## Crystals that contain iridium: density of states near the Fermi level and maximum atomic spin moment

The table lists the density of states near the Fermi level and maximum atomic spin moment of 18 crystals that contain iridium. All values were calculated with r2SCAN in VASP 6.6.1. Structural relaxation was done separately, using PBEsol.

```
crystal	structure	DOS within 0.2 eV of the Fermi level (states/eV per atom)	max. spin moment of an atom (μB)
CdCoIrSi	P4mm	0.3	0.869
Al4CoNiIr2	P4/mmm	0.3	0.911
HfCoIrSi2	Cmme	0.3	0.464
Li2IrMoO6	R3	0.4	0.624
Co4Ir2WMo	Amm2	0.5	1.206
Al5Cu2IrRu	Pmm2	0.5	1.322
Al5Ni2IrRu	Pmm2	0.5	1.551
NiIrRuGe	P4mm	0.5	0.996
Co5IrW2	Amm2	0.5	1.089
CoIr5Si2Ge	Pm	0.5	1.441
FeIr2Sn3	Cmmm	0.5	2.401
MnCoNi5Ir	Pmmm	0.6	3.661
AlFe2Ir	P4/mmm	0.7	2.460
Co7Ir	Fmmm	0.8	1.931
Mn2Ir7	P-31m	0.8	3.402
CoNi2Ir3Si3	I-4m2	0.8	1.523
Mn2CoIr	C2/m	1.1	2.832
Dy2NiIr	Heusler	3.4	4.771
```

- The maximum atomic spin moment of Dy2NiIr is the largest in this set, at 4.771 μB. At the other end, HfCoIrSi2 has a maximum atomic spin moment of 0.464 μB.
- Crystals with a higher density of states near the Fermi level tend to have a larger maximum atomic spin moment. The trend is not strict.
- The trend does not hold for Co7Ir and MnCoNi5Ir. Co7Ir has a higher density of states near the Fermi level than MnCoNi5Ir (0.8 states/eV per atom and 0.6 states/eV per atom). Its maximum atomic spin moment of 1.931 μB is still smaller than the 3.661 μB of MnCoNi5Ir.
- Of the crystals listed, 3 contain manganese. These have a mean maximum atomic spin moment of 3.298 μB, compared with 1.571 μB for the remainder.